The table below lists the minimum direct gaps of 6 crystals that contain zinc, calculated with PBEsol0 in VASP. Structural relaxation was done beforehand, with r2SCAN. The mean atomic mass is determined by the formula and does not depend on the calculations.

```
crystal,structure,minimum direct gap (eV),mean atomic mass (u)
ZnS,wurtzite,4.004,49
ZnS,R3m,3.874,49
ZnS,NiAs type,3.489,49
Zn4Se3S,P-43m,3.141,66
Zn5TeSe4,I-4m2,2.563,77
Zn2Cd4Se3S3,P3m1,2.314,76
```

If the crystals are compared in pairs, the one with the higher mean atomic mass usually has the smaller minimum direct gap. Compare Zn5TeSe4 with Zn2Cd4Se3S3: Zn5TeSe4 has the higher mean atomic mass (77 u against 76 u) but the larger minimum direct gap (2.563 eV against 2.314 eV). ZnS (wurtzite) has the largest minimum direct gap in the table, at 4.004 eV, whereas the smallest minimum direct gap belongs to Zn2Cd4Se3S3, at 2.314 eV.